### Computed mean nearest-neighbour distance, lattice parameter c and density for crystals of space group Cmc2_1 that contain nitrogen

Below are mean nearest-neighbour distance, lattice parameter c and density for 12 crystals of space group Cmc2_1 that contain nitrogen. All numbers come from our own SevenNet-l3i5 calculations in SevenNet.

```
crystal   mean nearest-neighbour distance (Å)  c (Å)  density (g/cm³)
LaTaN2F2                                 2.10   6.32             7.09
AlIn2N3                                  2.00   5.51             5.90
Ti2N2O                                   1.86   5.43             2.77
Ga2InN3                                  2.01   5.41             6.29
Al2InN3                                  1.95   5.25             4.80
Ge2N2O                                   1.80   5.17             4.43
Si2N2O                                   1.68   4.90             2.73
Sc2AlN3                                  1.96   4.59             3.52
InB2N3                                   1.67   4.38             5.86
AlB2N3                                   1.62   4.36             3.44
ScB2N3                                   1.66   4.29             3.82
B2SbN3                                   1.64   4.20             5.18
```

The table shows the lattice parameter c mostly following the mean nearest-neighbour distance: larger mean nearest-neighbour distance, larger lattice parameter c. Compare Sc2AlN3 with Ti2N2O: the mean nearest-neighbour distance of Sc2AlN3 is larger (1.96 Å against 1.86 Å), and still its lattice parameter c is smaller, at 4.59 Å against 5.43 Å. LaTaN2F2 has the largest mean nearest-neighbour distance in the table, at 2.10 Å, and AlB2N3 the smallest, at 1.62 Å.